Data set on point defects in crystals that contain hydrogen: change in volume per atom and distance to the site's neighbours

The table below lists the change in volume per atom and distance to the site's neighbours of 16 point defects in crystals that contain hydrogen, as calculated with SevenNet-l3i5 in SevenNet 0.13.0.

```
crystal    crystal structure                                             defect  change in volume (%)  mean distance to neighbours (Å)
ZrHfH4                  C2/m                                              25% F                  27.6                            2.554
InHO2                 Pmn2_1                          P-doped, cell of 32 atoms                   6.0                            1.878
GaHO2                 Pmn2_1                         Sn-doped, cell of 32 atoms                   5.4                            2.196
K2LiAlH6                R-3m                         Pt-doped, cell of 40 atoms                   4.5                            1.705
YH2Cl                 P6/mmm                                             25% Se                   3.5                            2.675
FeHSe2                  Pnnm  12.5% Mg, +0.8% biaxial strain in the (001) plane                   2.6                            2.620
Li4RhH4                 I4/m                          F-doped, cell of 36 atoms                   2.0                            1.876
Na2PtH6                Fm-3m                         Pb-doped, cell of 36 atoms                   2.0                            2.707
Ca2HN                  P-3m1                          O-doped, cell of 36 atoms                  -0.2                            2.440
Th2GaH4               I4/mcm                         Si-doped, cell of 42 atoms                  -0.4                            3.160
LiH                rock salt                         Mn-doped, cell of 54 atoms                  -1.1                            1.645
SrLiTiH6               F-43m                          V-doped, cell of 36 atoms                  -1.4                            1.764
GdH2                fluorite                                           12.5% Lu                  -1.6                            2.210
Sr2CoH6                Fm-3m                         In-doped, cell of 36 atoms                  -1.7                            2.694
CaH2CClO3               C2/m                         Mg-doped, cell of 32 atoms                  -3.3                            2.379
Sc2H3F3                  R32                          O-doped, cell of 32 atoms                 -17.5                            1.861
```

Of the crystals listed, ZrHfH4 with 25% F has the largest change in volume per atom, 27.6 %, and O-doped Sc2H3F3 has the smallest change in volume per atom, -17.5 %. No clear relation between change in volume per atom and distance to the site's neighbours is apparent in this table.